The table lists 8 crystals of space group I4mm that contain nitrogen together with their density and volume per atom, as calculated with PET-MAD-S 1.6 in UPET 0.3.1. The mean atomic mass is given by the formula of each crystal and is not an output of the calculations.

```
crystal     density (g/cm³)  mean atomic mass (u)  volume per atom (Å³)
ZrHf2Nb2N5             10.2                    70                 11.43
Zr3Hf4C3N4             10.5                    77                 12.22
YSc2Al2N5               4.5                    30                 11.22
Ti7C3N4                 5.1                    31                  9.84
YSc2In2N5               6.3                    48                 12.58
ScAlInN3                5.8                    38                 10.85
YSc2Ga2N5               5.6                    39                 11.59
YSc4Al2N7               4.5                    30                 11.15
```

On the whole, the mean atomic mass follows the volume per atom upward, although some crystals may not fit the trend. A case that breaks the pattern is YSc2Al2N5 next to ScAlInN3. Its volume per atom is larger, 11.22 Å³ compared with 10.85 Å³, and still its mean atomic mass is lower, 30 u compared with 38 u.